Calculated with PBE+D3(BJ) in the unnamed plane-wave code, the gap between filled and empty levels, defect formation energy and maximum shift of a host atom of 14 point defects in crystals that contain zirconium are summarized in the following table.

| crystal | crystal structure | defect | gap between filled and empty levels (eV) | defect formation energy (eV) | max. shift of a host atom (Å) |
|---|---|---|---|---|---|
| ZrSeS | P3m1 | S-on-Se antisite (site 1 of 3), cell of 36 atoms | 0.182 | −0.5 | 0.03 |
| ZrHf3Se3S5 | Cm | Se-on-S antisite (site 2 of 5), cell of 24 atoms | 0.332 | 0.6 | 0.03 |
| Zr3HfSe7S | P3m1 | Se interstitial, cell of 37 atoms | 0.140 | 1.4 | 1.14 |
| ZrHf2Se6 | R-3 | Zr interstitial, cell of 37 atoms | 0.000 | −1.5 | 0.12 |
| ZrTiSe2S2 | P3m1 | Zr vacancy, cell of 23 atoms | 0.174 | 6.5 | 1.02 |
| Zr2Sn2Se5S3 | Cm | Zr vacancy (next to 2 S and 4 Se), cell of 23 atoms | 0.662 | 6.7 | 1.26 |
| ZrSe2 | CdI2 type | Se vacancy, cell of 23 atoms | 0.000 | 0.9 | 0.36 |
| ZrPCl | P3m1 | Cl vacancy, +2.4% biaxial strain in the (0001) plane, cell of 26 atoms | 0.000 | 3.9 | 0.17 |
| ZrTiS4 | P-3m1 | Zr-on-Ti antisite, cell of 24 atoms | 0.081 | −0.8 | 0.09 |
| Zr2TiSnN4Cl4 | Fmm2 | Zr interstitial, cell of 37 atoms | 0.635 | −1.5 | 0.94 |
| Zr3Se4S2 | P-3m1 | Zr vacancy (next to 6 Se), cell of 35 atoms | 0.000 | 7.1 | 0.11 |
| Zr2SeS3 | P3m1 | Se-on-S antisite (site 3 of 3), cell of 54 atoms | 0.340 | 0.5 | 0.03 |
| ZrHf2S6 | C2/m | H interstitial, cell of 28 atoms | 0.000 | 0.7 | 0.13 |
| ZrHfBr8 | P2 | Br vacancy (site 4 of 4), cell of 29 atoms | 0.298 | 3.6 | 0.43 |

In the present data, gap between filled and empty levels and maximum shift of a host atom vary largely independently of each other. All defects considered are neutral. Their energies are given for atoms exchanged with the pure elements.